## Project table of crystals of space group P3m1 with mean nearest-neighbour distance, density and formation energy

Below are calculated mean nearest-neighbour distance, density and formation energy for 12 crystals of space group P3m1. The method throughout is PET-MAD-S 1.6, and the code is UPET. We list the mean atomic mass for reference only, since it comes from the formula and not from the calculations.

```
crystal      mean nearest-neighbour distance (Å)  density (g/cm³)  formation energy (eV/atom)  mean atomic mass (u)
Sc3Al3Ga2N8                               1.9480             4.01                      -1.435                 29.21
Al6SbN5                                   1.9600             3.77                      -1.261                 29.47
YAlGa4N6                                  1.9599             5.41                      -0.893                 39.90
AlGa5In2N8                                1.9566             6.07                      -0.593                 44.83
Cd4HgTe5                                  2.8382             6.06                      -0.507                128.82
Pt7Si2Ge2                                 2.4628            14.28                      -0.356                142.45
Al3BiAs2                                  2.5069             4.72                      -0.349                 73.30
AlB2P3                                    2.0263             2.75                      -0.319                 23.59
HfSi4C5                                   1.9133             5.10                      -0.219                 35.09
AlGaSbN                                   2.1005             5.15                      -0.140                 58.12
PtSi2SnC2                                 2.0260             7.98                      -0.076                 65.66
GaSb2AsP2                                 2.5140             4.11                       0.062                 75.02
```

Where the density is higher, the mean atomic mass is usually higher too. An exception to watch for is YAlGa4N6. Its density of 5.41 g/cm³ is above the 4.11 g/cm³ of GaSb2AsP2, and still its mean atomic mass (39.90 u) is lower than that of GaSb2AsP2 (75.02 u). It may look odd that GaSb2AsP2 is less dense than YAlGa4N6 while its atoms are heavier. The explanation is the volume per atom: 30.3 Å³ for GaSb2AsP2 against 12.2 Å³ for YAlGa4N6. Since density is mean atomic mass over volume per atom, the extra room more than makes up for the heavier atoms.